# Crystals of space group P4/nmm, with calculated minimum direct gaps

Calculated data: minimum direct gaps of 6 crystals of space group P4/nmm. Method: r2SCANh. Program: VASP 6.6.1. Geometries were not relaxed here. They were taken from a relaxation with r2SCAN. Mean atomic mass comes from the formula alone, not from the calculations.

| crystal | minimum direct gap (eV) | mean atomic mass (u) |
|---|---|---|
| CsCdP | 1.232 | 92.10 |
| NaMgP | 2.804 | 26.09 |
| SrCuTeF | 2.514 | 74.44 |
| RbCdP | 1.444 | 76.28 |
| NaZnP | 1.831 | 39.78 |
| KCdP | 1.505 | 60.83 |

For minimum direct gap, the top value is 2.804 eV, for NaMgP. The bottom value is 1.232 eV, for CsCdP. A higher mean atomic mass mostly goes with a smaller minimum direct gap in this table. SrCuTeF goes against this: its mean atomic mass is higher than that of NaZnP (74.44 u against 39.78 u), yet its minimum direct gap is larger (2.514 eV against 1.831 eV).